**Computed band gap and longitudinal speed of sound of crystals with the half-Heusler structure**

For 7 crystals with the half-Heusler structure, the band gap and longitudinal speed of sound given here come from PBE+D3(BJ) calculations run in CP2K.

\begin{tabular}{lrr}
\hline
crystal & band gap (eV) & longitudinal speed of sound (km/s) \\
\hline
LiZnAs & 0.749 & 5.01 \\
LiAgSe & 0.281 & 3.71 \\
MgCuSn & 0.000 & 4.66 \\
LiAgS & 0.597 & 4.26 \\
LiAgTe & 0.802 & 3.28 \\
LiMgSn & 0.000 & 4.09 \\
MgAuSn & 0.000 & 3.53 \\
\hline
\end{tabular}

Knowing the longitudinal speed of sound of a crystal here says little about its band gap. Going down the group in LiAgS 0.597 eV, LiAgSe 0.281 eV, LiAgTe 0.802 eV, the band gap changes direction along the way. The 3 crystals that contain tin have a mean band gap of 0.000 eV, the others one of 0.607 eV.

With PBE+D3(BJ), calculated band gaps usually fall short of measured ones.